We calculated the density of states near the Fermi level and volume per atom of 8 crystals of two elements with PBE, using VASP. The results are summarized in the table.

| crystal | structure | DOS within 0.2 eV of the Fermi level (states/eV per atom) | volume per atom (Å³) |
|---|---|---|---|
| FeCu3 | P4/mmm | 0.6 | 11.96 |
| HfTi3 | Pmmm | 1.7 | 18.60 |
| NiAg3 | Pmm2 | 0.6 | 16.07 |
| Ti2Nb | P-3m1 | 1.4 | 17.75 |
| FeNi | P3m1 | 0.9 | 11.34 |
| RhIr | Pmmm | 1.2 | 14.27 |
| ZrNi | CsCl type | 1.2 | 16.56 |
| ZrW2 | cubic Laves | 0.5 | 18.71 |

Knowing the volume per atom of a crystal here says little about its density of states near the Fermi level. At 18.71 Å³, the volume per atom of ZrW2 is the largest in the set. At the other end is FeNi, with 11.34 Å³. Compare HfTi3 (volume per atom 18.60 Å³, density of states near the Fermi level 1.7 states/eV per atom) with ZrW2 (volume per atom 18.71 Å³, density of states near the Fermi level 0.5 states/eV per atom): the first property is nearly equal, the second is not.